### Computed substitution energy, change in volume per atom and distance to the site's neighbours of antimony-doped crystals

This entry records substitution energy, change in volume per atom and distance to the site's neighbours of 13 antimony-doped crystals. The values were calculated with PET-MAD-S 1.6, using UPET 0.3.1.

```
crystal     crystal structure                      defect  substitution energy (eV)  change in volume (%)  mean distance to neighbours (Å)
MoP                   WC type  Sb-doped, cell of 36 atoms                     4.993                   2.5                             2.60
WMoN2                P6_3/mmc  Sb-doped, cell of 32 atoms                     4.630                   2.3                             2.34
Ta5Si3                 I4/mcm  Sb-doped, cell of 32 atoms                     2.902                   2.0                             2.70
ZnSiP2                  I-42d  Sb-doped, cell of 32 atoms                     1.778                   2.1                             2.48
CsGaRe2O6              P4/mmm  Sb-doped, cell of 30 atoms                     1.343                   4.4                             2.20
SnPb3Te3Se             P4/mmm  Sb-doped, cell of 32 atoms                     1.311                  -0.3                             3.15
Si3Ge2                   C2/m  Sb-doped, cell of 30 atoms                     0.732                   2.1                             2.61
Si3Ge11                    Cm  Sb-doped, cell of 28 atoms                     0.729                   2.2                             2.63
Si2Ge3                     Cm  Sb-doped, cell of 30 atoms                     0.724                   1.8                             2.61
RhGe                    P2_13  Sb-doped, cell of 32 atoms                     0.634                   1.4                             2.92
Ti4AlGeC2               P-6m2  Sb-doped, cell of 32 atoms                     0.402                   1.6                             2.95
Sn                   P6_3/mmc  Sb-doped, cell of 36 atoms                     0.171                   0.4                             2.90
Ge2Sn3                     Cm  Sb-doped, cell of 30 atoms                     0.027                   0.3                             3.16
```

A tendency showed between change in volume per atom and substitution energy: the two mostly rose together. Against this tendency, Sb-doped Ti4AlGeC2 had a larger change in volume per atom than Sb-doped SnPb3Te3Se (1.6 % and -0.3 %) but a lower substitution energy (0.402 eV and 1.311 eV). Crystals that contain germanium, 6 in all, averaged 0.541 eV in substitution energy, against 2.447 eV for the remaining ones. Of the crystals listed, Sb-doped MoP had the highest substitution energy, 4.993 eV, and Sb-doped Ge2Sn3 the lowest substitution energy, 0.027 eV. Defect energies are for neutral defects, with atoms taken from or given to the pure elements.